### Calculated maximum gap near the Fermi level and maximum atomic spin moment for point defects in crystals that contain oxygen

Entries: 7 point defects in crystals that contain oxygen. For each, maximum gap near the Fermi level and maximum atomic spin moment as calculated with HLE16 (VASP 6.6.1). Relaxation was done separately, with r2SCAN.

```
crystal,crystal structure,defect,max. gap near the Fermi level (eV),max. spin moment of an atom (μB)
MgVO3,Cmcm,"Fe-doped, cell of 40 atoms",0.950,3.9
BaNi2As2O8,R-3,"In-doped, cell of 52 atoms",1.196,1.5
In2Si2O7,C2/m,"C-doped, cell of 44 atoms",2.290,1.0
Zr3TiO8,I-42m,"Zr vacancy (8-fold site), cell of 23 atoms",1.472,0.8
RbReO4,I4_1/a,"W-doped, cell of 48 atoms",3.320,0.3
MgTi2O5,Cmcm,"In-doped, cell of 48 atoms",2.571,0.1
SrMoO4,I4_1/a,"K-doped, cell of 48 atoms",3.542,0.1
```

In most rows a larger maximum atomic spin moment goes with a smaller maximum gap near the Fermi level. Counterexample: maximum atomic spin moment of C-doped In2Si2O7 is larger than that of the Zr vacancy in Zr3TiO8 (1.0 μB, 0.8 μB), yet the maximum gap near the Fermi level of C-doped In2Si2O7 is larger (2.290 eV, 1.472 eV). K-doped SrMoO4 has the largest maximum gap near the Fermi level in the table, 3.542 eV. Fe-doped MgVO3 has the smallest, 0.950 eV.